# Crystals of space group R-3m that contain hydrogen: elastic constant C12, elastic constant C44 and volume per atom

Below are the elastic constant C12, elastic constant C44 and volume per atom of 9 crystals of space group R-3m that contain hydrogen. The calculations used PET-OMat-S as implemented in UPET 0.3.1.

| crystal | C12 (GPa) | C44 (GPa) | volume per atom (Å³) |
|---|---|---|---|
| LaScH4 | 38 | 35 | 12.0 |
| LaGdH6 | 44 | 30 | 10.0 |
| LaCeH6 | 47 | 25 | 10.5 |
| LaLuH6 | 49 | 23 | 9.3 |
| LaNdH6 | 49 | 29 | 10.4 |
| NbSnH4 | 93 | 3 | 9.1 |
| ZrNbH4 | 109 | 32 | 8.6 |
| ZrHfV2H8 | 117 | 24 | 7.7 |
| TiNbH4 | 122 | 29 | 7.6 |

LaScH4 has the largest volume per atom in the table, 12.0 Å³, and TiNbH4 has the smallest volume per atom, 7.6 Å³. Crystals with a higher elastic constant C12 mostly have a smaller volume per atom. LaCeH6 and LaGdH6 run counter to this tendency. The elastic constant C12 of LaCeH6 (47 GPa) exceeds that of LaGdH6 (44 GPa), whereas the volume per atom of LaCeH6 (10.5 Å³) is larger than that of LaGdH6 (10.0 Å³). For the 5 entries that contain lanthanum, the mean volume per atom comes to 10.4 Å³. The other entries average 8.2 Å³.